Calculations with RPBE in the unnamed plane-wave code supplied the mean nearest-neighbour distance and density for the 6 crystals of space group I4mm listed here. The mean atomic mass is included for reference. It depends only on the formula and not on any calculation.

```json
[
  {"crystal": "ZrTiNbN3", "mean atomic mass (u)": 45.67, "mean nearest-neighbour distance (Å)": 2.16, "density (g/cm³)": 6.8},
  {"crystal": "ZrHfTiN3", "mean atomic mass (u)": 59.93, "mean nearest-neighbour distance (Å)": 2.20, "density (g/cm³)": 8.7},
  {"crystal": "Al2CuMo2", "mean atomic mass (u)": 61.88, "mean nearest-neighbour distance (Å)": 2.69, "density (g/cm³)": 6.9},
  {"crystal": "CuRh2Mo2", "mean atomic mass (u)": 92.25, "mean nearest-neighbour distance (Å)": 2.71, "density (g/cm³)": 10.5},
  {"crystal": "CuAg2Mo2", "mean atomic mass (u)": 94.24, "mean nearest-neighbour distance (Å)": 2.71, "density (g/cm³)": 9.8},
  {"crystal": "CuPt2Mo2", "mean atomic mass (u)": 129.12, "mean nearest-neighbour distance (Å)": 2.73, "density (g/cm³)": 14.3}
]
```

Of all the entries, CuPt2Mo2 shows the highest density and ZrTiNbN3 the lowest: 14.3 g/cm³ against 6.8 g/cm³. There is a general tendency for the mean nearest-neighbour distance to be larger where the density is higher. One departure from the rule concerns ZrHfTiN3 and Al2CuMo2. Although ZrHfTiN3 has the higher density (8.7 g/cm³, compared with 6.9 g/cm³), its mean nearest-neighbour distance of 2.20 Å is smaller than the 2.69 Å of Al2CuMo2.